Calculated Fermi velocity and density of states near the Fermi level of crystals that contain silicon

Calculations with PBEsol in FLEUR supply the Fermi velocity and density of states near the Fermi level of the 13 crystals that contain silicon gathered in the following table. All structures had first been relaxed with PBE. Mean atomic masses are taken from the formula rather than from the calculations.

\begin{tabular}{lrrrr}
\hline
crystal & structure & mean Fermi velocity (×10⁵ m/s) & DOS within 0.2 eV of the Fermi level (states/eV per atom) & mean atomic mass (u) \\
\hline
Pt2Si & I4/mmm & 10.4 & 0.26 & 139 \\
PtIrSi & half-Heusler & 10.1 & 0.31 & 138 \\
SiSn & P2/c & 9.3 & 0.45 & 73 \\
NiPtSiGe & P4mm & 5.9 & 0.28 & 89 \\
TiNbSi2 & Immm & 5.4 & 0.48 & 49 \\
NbVSi2 & Pmmm & 5.0 & 0.64 & 50 \\
ZrSi & Cmcm & 4.8 & 0.28 & 60 \\
HfSiGe2 & Pm & 4.1 & 0.59 & 88 \\
ZrTiSiGe & Pmmm & 3.7 & 0.55 & 60 \\
TaSiC2 & R3m & 3.7 & 0.39 & 58 \\
ZrVSi2 & Pmmm & 3.7 & 0.77 & 50 \\
FeSi & NiAs type & 3.6 & 0.79 & 42 \\
FeSi2 & P4/mmm & 2.3 & 0.37 & 37 \\
\hline
\end{tabular}

Where the Fermi velocity is higher, the mean atomic mass is usually higher too. For TiNbSi2, the Fermi velocity of 5.4 ×10⁵ m/s exceeds the 3.7 ×10⁵ m/s of ZrTiSiGe, yet its mean atomic mass is lower, 49 u against 60 u, contrary to the trend. At the top of the range in Fermi velocity stands Pt2Si with 10.4 ×10⁵ m/s, while FeSi2, with 2.3 ×10⁵ m/s, sits at the bottom.